# Computed maximum atomic spin moment and substitution energy of point defects in crystals that contain nickel

The maximum atomic spin moment and substitution energy shown in the table for 10 point defects in crystals that contain nickel are not measured but computed, using PBE as implemented in Quantum ESPRESSO 7.5.

| crystal | crystal structure | defect | max. spin moment of an atom (μB) | substitution energy (eV) |
|---|---|---|---|---|
| NiO | rock salt | In-doped, cell of 32 atoms | 1.54 | -1.3 |
| NiCu | P4/mmm | Pt-doped, cell of 32 atoms | 0.18 | -0.5 |
| Fe3Co2Ni | P-3m1 | Pt-doped, cell of 36 atoms | 2.84 | -0.2 |
| Ni | fcc | Pt-doped, cell of 27 atoms | 0.73 | -0.2 |
| Ni3Pt | Cu3Au type | Pd-doped, cell of 32 atoms | 0.77 | 0.4 |
| HfTiNi2O6 | R3 | Cu-doped, cell of 40 atoms | 1.58 | 0.6 |
| Mn2Ni3Pd3 | P-4m2 | Cu-doped, cell of 32 atoms | 3.72 | 0.7 |
| ZrNi5 | F-43m | Nb-doped, cell of 24 atoms | 0.05 | 0.7 |
| CrNiAs | P-62m | Zn-doped, cell of 27 atoms | 3.00 | 1.0 |
| Ni3Si | Cu3Au type | Zn-doped, cell of 32 atoms | 0.05 | 1.4 |

Comparing the maximum atomic spin moment with the substitution energy across the table, we find no consistent pattern connecting them. These are neutral defects, and their energies are stated for the exchange of atoms with the pure elements.